Electron affinity and ionisation energy for a set of films that contain oxygen

The following 14 films that contain oxygen were calculated with PBE+D3 in CP2K, and the table gives their electron affinity and ionisation energy. All calculations used geometries relaxed beforehand with PBEsol.

```json
[
  {"crystal": "AlGaO3(100)", "crystal structure": "C2/m", "film": "17.7 Å", "electron affinity (eV)": 3.937, "ionisation energy (eV)": 7.218},
  {"crystal": "CdO(11-20)", "crystal structure": "wurtzite", "film": "5.5 Å", "electron affinity (eV)": 4.854, "ionisation energy (eV)": 5.777},
  {"crystal": "BaPbO3(100)", "crystal structure": "I4/mcm", "film": "9.0 Å", "electron affinity (eV)": 5.681, "ionisation energy (eV)": 5.966},
  {"crystal": "GeSnO4(100)", "crystal structure": "Cmmm", "film": "12.9 Å", "electron affinity (eV)": 7.122, "ionisation energy (eV)": 7.850},
  {"crystal": "SnO2(010)", "crystal structure": "Pbca", "film": "9.7 Å", "electron affinity (eV)": 6.675, "ionisation energy (eV)": 8.239},
  {"crystal": "La2O3(0001)", "crystal structure": "P-3m1", "film": "12.1 Å", "electron affinity (eV)": 1.406, "ionisation energy (eV)": 5.487},
  {"crystal": "SiGeO4(010)", "crystal structure": "Pmn2_1", "film": "17.3 Å", "electron affinity (eV)": 5.238, "ionisation energy (eV)": 8.277},
  {"crystal": "LaAlO3(11-20)", "crystal structure": "R-3c", "film": "10.7 Å", "electron affinity (eV)": 2.594, "ionisation energy (eV)": 6.236},
  {"crystal": "GeO2(0001)", "crystal structure": "P3_221", "film": "7.6 Å", "electron affinity (eV)": 5.483, "ionisation energy (eV)": 8.164},
  {"crystal": "CdSnO3(0001)", "crystal structure": "R-3", "film": "20.0 Å", "electron affinity (eV)": 5.106, "ionisation energy (eV)": 6.499},
  {"crystal": "Ga2O3(0001)", "crystal structure": "R-3c", "film": "9.0 Å", "electron affinity (eV)": 4.104, "ionisation energy (eV)": 6.997},
  {"crystal": "InCu3O2(0001)", "crystal structure": "R-3m", "film": "6.5 Å", "electron affinity (eV)": 3.915, "ionisation energy (eV)": 4.828},
  {"crystal": "GaInO3(0001)", "crystal structure": "R-3", "film": "14.1 Å", "electron affinity (eV)": 4.473, "ionisation energy (eV)": 6.251},
  {"crystal": "MgZnO2(110)", "crystal structure": "P4/mmm", "film": "4.2 Å", "electron affinity (eV)": 3.410, "ionisation energy (eV)": 4.702}
]
```

There is a tendency for the electron affinity to be larger in crystals whose ionisation energy is higher, with some exceptions. The tendency does not hold for AlGaO3(100) compared with BaPbO3(100). With a higher ionisation energy (7.218 eV, against 5.966 eV for BaPbO3(100)), AlGaO3(100) has a smaller electron affinity, 3.937 eV against 5.681 eV.

For the 3 crystals in the table that contain germanium, the ionisation energy averages 8.097 eV. The remaining crystals average 6.200 eV. SiGeO4(010) has the highest ionisation energy in this set (8.277 eV). The lowest value is that of MgZnO2(110) (4.702 eV).